With PBEsol in VASP 6.6.1, the density of states near the Fermi level, mean nearest-neighbour distance and surface energy were calculated for 9 films that contain aluminium. The results are listed in the table.

```
crystal          crystal structure    film  DOS within 0.2 eV of the Fermi level (states/eV per atom)  mean nearest-neighbour distance (Å)  surface energy (J/m²)
Al9Pt2(001)                 P2_1/c   8.8 Å                                                        0.4                                 2.52                    1.4
Al3NiPtRh(100)                Amm2   4.2 Å                                                        0.6                                 2.53                    1.7
AlAg4(10-11)                  R-3m  10.0 Å                                                        0.3                                 2.73                    1.1
AlCo2Ni(100)                I4/mmm   7.0 Å                                                        1.3                                 2.41                    2.6
V2AlC(11-20)              P6_3/mmc   4.3 Å                                                        0.5                                 2.11                    3.0
Ti2AlPt2As(100)             Pmn2_1   3.9 Å                                                        0.8                                 2.52                    1.7
AlCo(001)                    P2_13   6.8 Å                                                        1.3                                 2.36                    2.4
MgAl2Cu(001)                  Cmcm   7.0 Å                                                        0.4                                 2.48                    1.6
Al5NiAg2(110)                 Pmm2  11.6 Å                                                        0.4                                 2.58                    0.8
```

The surface energy ranges from 0.8 J/m² for Al5NiAg2(110) to 3.0 J/m² for V2AlC(11-20). When the crystals are compared, a higher surface energy is usually matched by a smaller mean nearest-neighbour distance. Against this tendency, the mean nearest-neighbour distance of Al3NiPtRh(100) (2.53 Å) is larger than that of Al9Pt2(001) (2.52 Å), although Al3NiPtRh(100) has a higher surface energy (1.7 J/m² against 1.4 J/m²).